Calculated change in volume per atom and distance to the site's neighbours of point defects in crystals that contain nitrogen

The calculations cover 7 point defects in crystals that contain nitrogen. They were run with PET-MAD-S 1.6 in UPET. The table collects the resulting change in volume per atom and distance to the site's neighbours.

\begin{tabular}{lrrrr}
\hline
crystal & crystal structure & defect & change in volume (\%) & mean distance to neighbours (Å) \\
\hline
InN & zinc blende & 25\% S & 14.5 & 2.52 \\
In3P2N & P3m1 & S-doped, cell of 24 atoms & 4.3 & 2.67 \\
Zr2HfCN2 & P-3m1 & S-doped, cell of 24 atoms & 3.0 & 2.45 \\
NbMoCN & P3m1 & 25\% O & 0.6 & 2.26 \\
WMo3N4 & P-6m2 & C-doped, cell of 32 atoms & 0.4 & 2.16 \\
HfTi2N3 & P-3m1 & 4.17\% O & 0.1 & 2.26 \\
Nb2N & P-31m & Ta-doped, cell of 27 atoms & -0.1 & 2.15 \\
\hline
\end{tabular}

The range of the change in volume per atom runs from -0.1 % for Ta-doped Nb2N to 14.5 % for InN with 25% S. Crystals with a larger distance to the site's neighbours mostly have a larger change in volume per atom as well. This is a tendency, not a strict rule. An exception appears with S-doped In3P2N and InN with 25% S. Of the two, S-doped In3P2N has the larger distance to the site's neighbours: 2.67 Å versus 2.52 Å. Its change in volume per atom, however, is smaller: 4.3 % versus 14.5 %.